Here are 9 point defects in crystals that contain germanium with their change in volume per atom and distance to the site's neighbours. The values come from PBEsol calculations run in VASP.

| crystal | crystal structure | defect | change in volume (%) | mean distance to neighbours (Å) |
|---|---|---|---|---|
| WMoSi3Ge | Cm | 16.7% As | 0.16 | 2.659 |
| Si3Ge | Cm | 12.5% As | −0.22 | 2.411 |
| Ti2SiGe | P-6m2 | 25% As | 0.00 | 2.577 |
| SiGeSn | P-3m1 | 12.5% P | −0.20 | 2.465 |
| GeB12C2 | Cm | Hg-doped, cell of 30 atoms | 5.70 | 2.302 |
| Ge2SnC | R3m | Si-doped, cell of 28 atoms | −0.49 | 2.402 |
| Si2GeSn | R3m | 14.3% Sb, −2.4% biaxial strain in the (0001) plane | 1.11 | 2.694 |
| Si7Ge | R3 | Sb-doped, cell of 32 atoms | 1.29 | 2.608 |
| SiGe | R-3m | Sn-doped, cell of 32 atoms | 1.51 | 2.548 |

There is no clear trend linking distance to the site's neighbours to change in volume per atom among these crystals.